Table of crystals of the Cu3Au type that contain aluminium with their minimum optical phonon frequency, elastic constant C11 and Poisson's ratio

For 6 crystals of the Cu3Au type that contain aluminium, the table gives the minimum optical phonon frequency, elastic constant C11 and Poisson's ratio that PBEsol calculations in Quantum ESPRESSO yield.

| crystal | min. optical phonon at Γ (cm⁻¹) | C11 (GPa) | Poisson's ratio |
|---|---|---|---|
| ZrAl3 | 215 | 189.4 | 0.232 |
| HfAl3 | 200 | 186.9 | 0.243 |
| Al3Co | 152 | 215.9 | 0.288 |
| Al3Cu | 114 | 181.1 | 0.328 |
| Al3Rh | 141 | 216.9 | 0.344 |
| Al3Ag | 97 | 153.3 | 0.385 |

The minimum optical phonon frequency and the Poisson's ratio tend to move in opposite directions: a higher minimum optical phonon frequency usually comes with a lower Poisson's ratio. The tendency does not hold for Al3Rh and Al3Cu. Although Al3Rh has a higher minimum optical phonon frequency (141 cm⁻¹ against 114 cm⁻¹), its Poisson's ratio is higher than that of Al3Cu (0.344 against 0.328). The lowest minimum optical phonon frequency belongs to Al3Ag (97 cm⁻¹), the highest minimum optical phonon frequency to ZrAl3 (215 cm⁻¹).